Single layers: band gap and effective electron mass

This brief covers 9 single layers. Their band gap and effective electron mass, as listed in the table, were calculated with GLLB-SC in GPAW 26.7.0. The structures used here are those obtained from an earlier relaxation with PBE.

```
crystal	band gap (eV)	electron mass (mₑ)
CaZnH4O4	7.0	0.6
ZnCdBr4	5.4	0.4
YInS2Cl2	5.0	0.7
CdHgBr4	3.8	0.6
Ga2NCl	3.4	0.3
Mg2SnSe6S	2.9	0.6
SnSeS	1.8	0.4
In2NCl	1.7	0.2
ScBiSb2Te4Se2	1.5	0.2
```

The largest band gap in the table belongs to CaZnH4O4 (7.0 eV). The smallest belongs to ScBiSb2Te4Se2 (1.5 eV). A larger band gap is, for the most part, accompanied by a larger effective electron mass. ZnCdBr4 and Mg2SnSe6S run against this tendency. The band gap of ZnCdBr4 is larger (5.4 eV against 2.9 eV), yet its effective electron mass is smaller (0.4 mₑ against 0.6 mₑ).